### Data memo: effective hole mass and band gap of crystals that contain silicon

For each of 8 crystals that contain silicon, the effective hole mass and band gap were calculated with PBE using the unnamed plane-wave code and are given in the table below.

```
crystal     structure  hole mass (mₑ)  band gap (eV)
In2SiGeO7        Imma           4.459           1.35
TiSi2CO8           C2           2.902           3.84
Na4SiGeS5O         Cm           1.308           2.18
TiSiC2             Cm           0.872           0.99
MgZnSi2P4        P2_1           0.393           1.49
Si5Ge3          P-43m           0.162           0.53
SiGe              R3m           0.156           0.51
Si3Ge2           R-3m           0.153           0.59
```

The effective hole mass and the band gap tend to rise together. Where the effective hole mass is larger, the band gap is mostly larger. Compare In2SiGeO7 and Na4SiGeS5O. The effective hole mass is 4.459 mₑ for In2SiGeO7 and 1.308 mₑ for Na4SiGeS5O, and the band gap is 1.35 eV for In2SiGeO7 and 2.18 eV for Na4SiGeS5O. The crystal with the larger effective hole mass thus has the smaller band gap, against the tendency.

Calculated with PBE, band gaps usually come out below the measured values.